The table lists formation energy, volume per atom and maximum atomic spin moment for 10 crystals that contain europium, calculated with PBE+U in VASP 6.6.1. The mean atomic mass follows directly from the formula and is not a calculated value.

| crystal | structure | formation energy (eV/atom) | mean atomic mass (u) | volume per atom (Å³) | max. spin moment of an atom (μB) |
|---|---|---|---|---|---|
| EuPd4B4 | P4_2/n | −0.222 | 69.0 | 13.6 | 6.69 |
| Eu4Fe3C6 | R-3m | 0.634 | 65.2 | 14.4 | 6.87 |
| Eu2Cu12P7 | P-3 | −0.302 | 61.1 | 14.7 | 6.67 |
| Eu6Cu15Ag8 | Fm-3m | −0.071 | 94.1 | 18.5 | 6.79 |
| Eu2Ga8Fe | P4/mmm | −0.261 | 83.4 | 19.9 | 6.66 |
| Eu10Zn3AlRu6 | R3 | 0.097 | 117.5 | 25.2 | 6.79 |
| Ca3EuBi16 | Imm2 | −0.285 | 180.8 | 32.2 | 6.75 |
| Eu6Mg5C | R-3c | 0.075 | 87.1 | 34.1 | 6.78 |
| Eu3AsBr3 | I4_132 | −2.051 | 110.1 | 35.8 | 6.74 |
| Na16Eu6C | Im-3m | 0.052 | 56.2 | 37.8 | 6.80 |

In most cases a larger maximum atomic spin moment comes with a higher formation energy. The comparison between Eu3AsBr3 and Eu2Ga8Fe breaks the pattern. The maximum atomic spin moment is 6.74 μB for Eu3AsBr3 and 6.66 μB for Eu2Ga8Fe, but the formation energy of Eu3AsBr3, −2.051 eV/atom, is lower than the −0.261 eV/atom found for Eu2Ga8Fe. The maximum atomic spin moment spans 6.66 μB (Eu2Ga8Fe) to 6.87 μB (Eu4Fe3C6).